Calculations with rev-vdW-DF2 in VASP 6.6.1 supplied the density and mean nearest-neighbour distance shown for the 13 crystals of four elements in this table. Mean atomic masses are listed for reference. They follow from the formulas rather than from the calculations.

```
crystal,structure,density (g/cm³),mean nearest-neighbour distance (Å),mean atomic mass (u)
ZrWTe2Se2,P3m1,7.6,2.6929,115
WMoTe3Se,Pmm2,8.5,2.6692,124
W3SnTe2Se6,P-6m2,8.4,2.6448,117
ZrHf2TiSe8,P2,6.5,2.6185,94
WPbSe2S2,P2/m,7.4,2.5248,102
W2Mo2Se7S,P3m1,7.8,2.5222,95
PdPtTeSe3,Pc,8.1,2.4913,111
TaMoSe2S2,P2/m,6.9,2.4755,83
W3MoSeS7,Pm,7.2,2.4235,79
Ba2CdOsO6,Fm-3m,7.7,2.1715,67
ZrSi4Ge2C3,R3m,4.5,2.1077,38
ZrSi4Ge2C3,Imm2,4.3,2.0257,38
ScAl3B2N6,P3m1,3.3,1.7481,19
```

There is a broad tendency for the mean atomic mass to follow the mean nearest-neighbour distance, so that a larger mean nearest-neighbour distance mostly comes with a higher mean atomic mass. Among the crystals that break the pattern are ZrHf2TiSe8 and PdPtTeSe3, where a larger mean nearest-neighbour distance for ZrHf2TiSe8 (2.6185 Å against 2.4913 Å) goes with a lower mean atomic mass (94 u against 111 u). At 2.6929 Å, the mean nearest-neighbour distance of ZrWTe2Se2 is the largest listed, whereas that of ScAl3B2N6, at 1.7481 Å, is the smallest.